**Maximum atomic spin moment, substitution energy and density of states near the Fermi level in platinum-doped crystals**

The maximum atomic spin moment, substitution energy and density of states near the Fermi level shown here were calculated for 6 platinum-doped crystals with VASP at the PBE level.

```
crystal  crystal structure                      defect  max. spin moment of an atom (μB)  substitution energy (eV)  DOS within 0.4 eV of the Fermi level (states/eV per atom)
Ni                     fcc  Pt-doped, cell of 27 atoms                               0.7                     -0.18                                                        1.5
TaCo2          cubic Laves  Pt-doped, cell of 24 atoms                               0.3                     -0.23                                                        1.4
FeNi2               I4/mmm  Pt-doped, cell of 27 atoms                               2.7                     -0.25                                                        1.0
MnCuAs                Pnma  Pt-doped, cell of 24 atoms                               3.6                     -0.53                                                        0.6
FePd                  R-3m  Pt-doped, cell of 32 atoms                               3.0                     -0.72                                                        1.0
HfFe2          cubic Laves  Pt-doped, cell of 24 atoms                               1.9                     -0.86                                                        0.9
```

The highest density of states near the Fermi level belongs to Pt-doped Ni with 1.5 states/eV per atom, the lowest density of states near the Fermi level to Pt-doped MnCuAs with 0.6 states/eV per atom. A higher substitution energy tends to come with a higher density of states near the Fermi level. The trend does not always hold. Pt-doped MnCuAs has a higher substitution energy than Pt-doped FePd (-0.53 eV against -0.72 eV), yet its density of states near the Fermi level is lower: 0.6 states/eV per atom compared with 1.0 states/eV per atom.